For 11 crystals of two elements we tabulate the Fermi velocity, Poisson's ratio and minimum optical phonon frequency. These are computed results, obtained with PBEsol using VASP. Unlike the other columns, the mean atomic mass is fixed by the formula and was not computed.

| crystal | structure | mean Fermi velocity (×10⁵ m/s) | Poisson's ratio | min. optical phonon at Γ (cm⁻¹) | mean atomic mass (u) |
|---|---|---|---|---|---|
| Hg2Pd | P4/mmm | 8.08 | 0.36 | 47.34 | 169.20 |
| ZrHf | R-3m | 4.73 | 0.34 | 59.80 | 134.86 |
| LaPd | Cmcm | 4.97 | 0.38 | 67.85 | 122.66 |
| CuIr | P-3m1 | 4.07 | 0.31 | 77.81 | 127.88 |
| MgAu2 | I4/mmm | 11.14 | 0.42 | 87.56 | 139.41 |
| AlPt3 | Cu3Au type | 3.86 | 0.31 | 103.33 | 153.06 |
| TaPt | P4/nmm | 5.16 | 0.34 | 114.13 | 188.01 |
| TiIn | P4/mmm | 3.62 | 0.26 | 172.61 | 81.34 |
| Li3Ga | Fm-3m | 8.23 | 0.24 | 206.96 | 22.64 |
| Li3Ge | Fm-3m | 7.67 | 0.21 | 226.81 | 23.36 |
| VSi2 | I4/mmm | 5.04 | 0.20 | 306.99 | 35.70 |

For the Poisson's ratio, the extremes are MgAu2 (0.42) and VSi2 (0.20), the former being the highest and the latter the lowest. The minimum optical phonon frequency and the Poisson's ratio tend to move in opposite directions: a higher minimum optical phonon frequency mostly goes with a lower Poisson's ratio. Compare MgAu2 with ZrHf. The minimum optical phonon frequency is 87.56 cm⁻¹ for MgAu2 and 59.80 cm⁻¹ for ZrHf, so MgAu2 has the higher minimum optical phonon frequency, but its Poisson's ratio is higher: 0.42 against 0.34.